Crystals of three elements: density, Debye temperature and elastic constant C13

The following data cover 19 crystals of three elements. Their density, Debye temperature and elastic constant C13 were calculated with PBEsol, using the unnamed plane-wave code.

```
crystal,structure,density (g/cm³),elastic Debye temperature (K),C13 (GPa)
CaLiGa,P-6m2,2.9,255.2,14
Ba2ClF3,R3m,4.3,206.9,22
GaInF6,R-3,4.7,349.4,25
Ga2CdSe4,I-4,5.3,220.5,31
BaMo3Te3,P6_3/m,7.6,232.6,35
InCuSe2,P-4m2,5.8,228.2,54
MgZr2Ti,P4/mmm,5.1,325.9,60
Ir3Sn2S2,R-3m,11.7,302.2,76
Hf2GaC,P6_3/mmc,11.4,401.3,77
Ni3AuSn2,P6/mmm,10.3,298.1,82
SrGa2Pt3,P6/mmm,12.4,298.5,105
LaIrGe,I4_1md,10.1,179.7,110
ScGa5N6,R3,5.6,563.1,111
Mo2AlC,P-6m2,7.4,587.2,125
Nb2RuMo,P4/mmm,10.0,414.8,150
TaCrN,P4/nmm,12.6,576.4,151
NbAlRh2,P4/mmm,9.5,474.2,172
TiTa4Mo5,P4/mmm,12.9,295.9,173
PdIrO2,R-3m,11.1,308.9,188
```

On the whole, a higher density goes with a higher elastic constant C13. The tendency does not hold for Ir3Sn2S2 and Mo2AlC. Here the crystal with the higher density, Ir3Sn2S2 (11.7 g/cm³ against 7.4 g/cm³), has the lower elastic constant C13 (76 GPa against 125 GPa).